We calculated the Fermi velocity and density of states near the Fermi level of 13 crystals that contain iridium with PBEsol in FLEUR. The table collects the results. Mean atomic masses are taken from the formulas, not from the calculations.

| crystal | mean Fermi velocity (×10⁵ m/s) | DOS within 0.2 eV of the Fermi level (states/eV per atom) | mean atomic mass (u) |
|---|---|---|---|
| Al3Ir (Cu3Au type) | 9.41 | 0.27 | 68 |
| Li2GaIr (F-43m) | 8.26 | 0.29 | 69 |
| TiIrSi2 (Pmmm) | 4.32 | 0.54 | 74 |
| Li2InIr (F-43m) | 7.95 | 0.31 | 80 |
| AlCuIr (P3m1) | 5.55 | 0.44 | 94 |
| AlGaIrRu (P4mm) | 5.61 | 0.40 | 97 |
| AlCuAgIr (P3m1) | 6.67 | 0.40 | 98 |
| NbCo2Ir (P4/mmm) | 3.26 | 0.81 | 101 |
| AlCoIrW (P4mm) | 4.51 | 0.41 | 115 |
| CuIr (Cmmm) | 4.23 | 0.99 | 128 |
| IrRu (WC type) | 5.64 | 0.86 | 147 |
| Ir3W (Cu3Au type) | 4.74 | 0.68 | 190 |
| PtIr (Pmmn) | 4.03 | 1.10 | 194 |

In general, the Fermi velocity is lower for crystals whose density of states near the Fermi level is higher. One exception is IrRu, whose density of states near the Fermi level (0.86 states/eV per atom) is higher than that of AlCoIrW (0.41 states/eV per atom) while its Fermi velocity (5.64 ×10⁵ m/s) is higher than that of AlCoIrW (4.51 ×10⁵ m/s). Of all entries, Al3Ir has the highest Fermi velocity and NbCo2Ir the lowest Fermi velocity, with 9.41 ×10⁵ m/s and 3.26 ×10⁵ m/s.